## Calculated distance to the site's neighbours and change in volume per atom of phosphorus-doped crystals that contain sulfur

We calculated the distance to the site's neighbours and change in volume per atom of 9 phosphorus-doped crystals that contain sulfur with r2SCAN, using VASP, and collect the results in the table below.

| crystal | crystal structure | defect | mean distance to neighbours (Å) | change in volume (%) |
|---|---|---|---|---|
| Cu2S | Cmcm | P-doped, cell of 24 atoms | 2.219 | −0.3 |
| Rh3Sn2S2 | R-3m | P-doped, cell of 28 atoms | 2.271 | −0.2 |
| CoSbS | P2_13 | P-doped, cell of 24 atoms | 2.359 | −0.2 |
| Re3MoTe4S4 | R3m | P-doped, cell of 24 atoms | 2.372 | 0.1 |
| Cd2HgS3 | I-4m2 | P-doped, cell of 30 atoms | 2.501 | 0.0 |
| Cd6SeS5 | Cm | P-doped, cell of 24 atoms | 2.529 | 0.1 |
| Y2CS | R-3m | P-doped, cell of 28 atoms | 2.715 | 2.2 |
| CsLaS2 | R-3m | P-doped, cell of 28 atoms | 3.000 | 0.7 |
| K2S | antifluorite | P-doped, cell of 24 atoms | 3.295 | 1.8 |

- Among the crystals considered, P-doped K2S has the largest distance to the site's neighbours (3.295 Å), whereas P-doped Cu2S has the smallest distance to the site's neighbours (2.219 Å).
- In general, the distance to the site's neighbours increases with the change in volume per atom, so that a larger change in volume per atom mostly goes along with a larger distance to the site's neighbours.
- For P-doped Re3MoTe4S4 and P-doped Cd2HgS3 the trend is reversed: P-doped Re3MoTe4S4 has the larger change in volume per atom of the two (0.1 % against 0.0 %), while its distance to the site's neighbours is smaller (2.372 Å against 2.501 Å).